Ionisation energy, minimum direct gap and mean nearest-neighbour distance of films that contain gallium, calculated values

For 9 films that contain gallium, we calculated the ionisation energy, minimum direct gap and mean nearest-neighbour distance with PBEsol, using Quantum ESPRESSO. The results are given below.

```
crystal          crystal structure   film  ionisation energy (eV)  minimum direct gap (eV)  mean nearest-neighbour distance (Å)
Al3GaO6(11-20)                 R-3  9.7 Å                   7.402                      3.1                                 1.82
GaPN2O(010)                     Cm  8.8 Å                   7.179                      3.0                                 1.64
ScGaHgO4(11-20)                R3m  6.7 Å                   6.347                      1.7                                 1.96
Ga3InN4(010)                    Cm  6.5 Å                   5.692                      1.3                                 1.91
Ga2PN(100)                  Pmn2_1  7.0 Å                   5.624                      1.9                                 1.99
LiGaO2(11-20)                 R-3m  4.4 Å                   5.512                      2.1                                 1.89
Ga3AsP2(100)                  Imm2  3.9 Å                   5.460                      1.9                                 2.31
GaIn3P4(11-20)                 R3m  8.2 Å                   5.286                      1.4                                 2.45
GaInSb2(100)                Pmn2_1  4.4 Å                   5.060                      1.3                                 2.65
```

Where the ionisation energy is higher, the mean nearest-neighbour distance is usually smaller. The trend does not hold for ScGaHgO4(11-20) and LiGaO2(11-20). Although the ionisation energy of ScGaHgO4(11-20) is higher (6.347 eV compared with 5.512 eV), its mean nearest-neighbour distance is larger, at 1.96 Å against 1.89 Å. The largest mean nearest-neighbour distance in the set belongs to GaInSb2(100), at 2.65 Å, while GaPN2O(010) has the smallest mean nearest-neighbour distance, at 1.64 Å.